Calculated shear modulus, bulk modulus and elastic constant C33 of crystals that contain sulfur

The following table contains calculated values of the shear modulus, bulk modulus and elastic constant C33 for 8 crystals that contain sulfur. The calculations were performed in VASP with HSE06+D3. These results do not indicate whether each crystal can actually be made, and some of the crystals exist only on paper.

| crystal | structure | shear modulus (GPa) | bulk modulus (GPa) | C33 (GPa) |
|---|---|---|---|---|
| AlSnPS | P3m1 | 17 | 29.28 | 23.6 |
| ZrS2 | CdI2 type | 21 | 30.50 | 23.9 |
| Zr2SeS3 | P-3m1 | 20 | 29.07 | 23.0 |
| ScSiS3 | P-31m | 16 | 27.49 | 21.1 |
| AlGePS | P3m1 | 20 | 32.23 | 24.3 |
| Zr2Se3S | P-3m1 | 19 | 27.33 | 23.2 |
| CSO | R3m | 3 | 4.97 | 21.8 |
| AlSiPS | P3m1 | 20 | 33.31 | 24.6 |

In general, crystals with a higher elastic constant C33 also have a higher bulk modulus, although the relation is not strict. The tendency is not followed by Zr2Se3S and Zr2SeS3. Here Zr2Se3S has the higher elastic constant C33, 23.2 GPa compared with 23.0 GPa, while its bulk modulus of 27.33 GPa is lower than the value of 29.07 GPa for Zr2SeS3.